### Calculated volume per atom, formation energy, band gap and density for crystals of space group R3 that contain tin

The table lists 13 crystals of space group R3 that contain tin with their volume per atom, formation energy, band gap and density. I calculated all values with PBE in the unnamed code.

\begin{tabular}{lrrrr}
\hline
crystal & volume per atom (Å³) & formation energy (eV/atom) & band gap (eV) & density (g/cm³) \\
\hline
Si7Sn & 19.91 & 0.2023 & 0.00 & 3.29 \\
Ge3Sn3P8 & 23.04 & 0.1946 & 0.16 & 4.23 \\
Ga7Sn & 20.50 & 0.0353 & 0.00 & 6.14 \\
Ni4Si3Sn & 12.97 & -0.2321 & 0.00 & 7.00 \\
ZnSn5Se6 & 33.02 & -0.3459 & 0.19 & 4.75 \\
Cu2GeSnO6 & 10.97 & -1.0406 & 0.00 & 6.28 \\
Cu4SiGeSn2O12 & 10.43 & -1.1752 & 0.00 & 6.24 \\
FeCuSn2O6 & 11.98 & -1.1965 & 0.00 & 6.27 \\
Cd2SiSnO6 & 12.08 & -1.6532 & 1.48 & 6.43 \\
MgZnSn2O6 & 11.81 & -1.7694 & 1.86 & 5.95 \\
HfCd2SnO6 & 12.99 & -1.9244 & 1.84 & 7.90 \\
MgTiGeSnO6 & 12.14 & -2.0721 & 1.23 & 4.92 \\
Mg4SiGeSn2O12 & 10.40 & -2.1592 & 2.61 & 5.01 \\
\hline
\end{tabular}

Mean band gap: 1.90 eV for the 3 crystals that contain magnesium, 0.37 eV for all others. The formation energy and the band gap tend to move in opposite directions in this table. I note an exception in Ge3Sn3P8 and Cu2GeSnO6. The formation energy is 0.1946 eV/atom for Ge3Sn3P8 and -1.0406 eV/atom for Cu2GeSnO6, and the band gap is 0.16 eV and 0.00 eV, so the band gap of Ge3Sn3P8 is larger.